We calculate the densities of states near the Fermi level of 13 crystals that contain lithium with r2SCAN, running the unnamed code, and collect the results in this table. Before these calculations, we relax all crystal structures with PBEsol. The formula alone fixes the mean atomic mass, so this column is not a calculated result.

\begin{tabular}{lrrr}
\hline
crystal & structure & mean atomic mass (u) & DOS within 0.2 eV of the Fermi level (states/eV per atom) \\
\hline
Li2F3 & R-3c & 14.17 & 1.23 \\
Li2FeCoO4 & I-4m2 & 24.08 & 0.24 \\
LiSc & P4/nmm & 25.95 & 1.18 \\
Li6ZnAg & R-3m & 26.86 & 0.41 \\
Li3Ga2 & R-3m & 32.05 & 0.18 \\
LiAlGe & I4\_1md & 35.52 & 0.30 \\
Li2Co3Ni3C2 & P-4m2 & 39.08 & 0.67 \\
Li2Mg4CoAu & R-3m & 45.88 & 0.50 \\
RbLiCuBr4 & I-4m2 & 67.94 & 0.38 \\
LiMnPd2 & Heusler & 68.68 & 0.22 \\
LiPd2Ge & Heusler & 73.10 & 0.41 \\
LiMnBi2 & P4/nmm & 119.96 & 0.60 \\
LiHg3 & P6\_3/mmc & 152.18 & 0.30 \\
\hline
\end{tabular}

Li2F3 has the highest density of states near the Fermi level in the table, at 1.23 states/eV per atom, and Li3Ga2 has the lowest, at 0.18 states/eV per atom. Across these crystals, the density of states near the Fermi level and the mean atomic mass do not relate in any obvious pattern.